### Crystals that contain copper: elastic constant C44, longitudinal speed of sound and transverse speed of sound

Each of the 16 crystals that contain copper in the table was calculated with LDA in CP2K, and the rows give the resulting elastic constant C44, longitudinal speed of sound and transverse speed of sound.

| crystal | C44 (GPa) | longitudinal speed of sound (km/s) | transverse speed of sound (km/s) |
|---|---|---|---|
| In2CuBiSe2 (I-4m2) | 21.56 | 3.432 | 1.619 |
| YCu2Pb (Heusler) | 43.98 | 3.764 | 1.856 |
| In2CuAsSe2 (I-4m2) | 33.47 | 4.096 | 2.065 |
| CuSe (zinc blende) | 18.30 | 4.101 | 1.377 |
| InCuSe2 (I-42d) | 34.57 | 4.132 | 2.031 |
| NiCu2Hg (P4/mmm) | 79.12 | 4.540 | 2.208 |
| AlCuAg (P3m1) | 39.76 | 4.881 | 2.291 |
| CuInS2 (I-42d) | 41.01 | 4.923 | 2.398 |
| ZnCuAgGeS4 (I-4) | 41.29 | 5.112 | 2.501 |
| Cu3N (ReO3 type) | 18.75 | 5.588 | 2.596 |
| CuO (wurtzite) | 19.90 | 5.603 | 1.892 |
| Ga2CuPS2 (I-4m2) | 57.84 | 5.834 | 3.156 |
| AlNiCu (P3m1) | 62.25 | 5.952 | 2.983 |
| CuO (rock salt) | 51.52 | 6.276 | 2.599 |
| Cu2C (antifluorite) | 51.97 | 6.356 | 3.089 |
| Al3CoCu (P3m1) | 90.95 | 7.231 | 4.288 |

The highest elastic constant C44 in this set belongs to Al3CoCu (90.95 GPa) and the lowest to CuSe (18.30 GPa). Crystals with a higher transverse speed of sound tend to have a higher elastic constant C44 as well. Cu3N and YCu2Pb go against this tendency: Cu3N has the higher transverse speed of sound (2.596 km/s against 1.856 km/s), yet its elastic constant C44 is lower, 18.75 GPa against 43.98 GPa.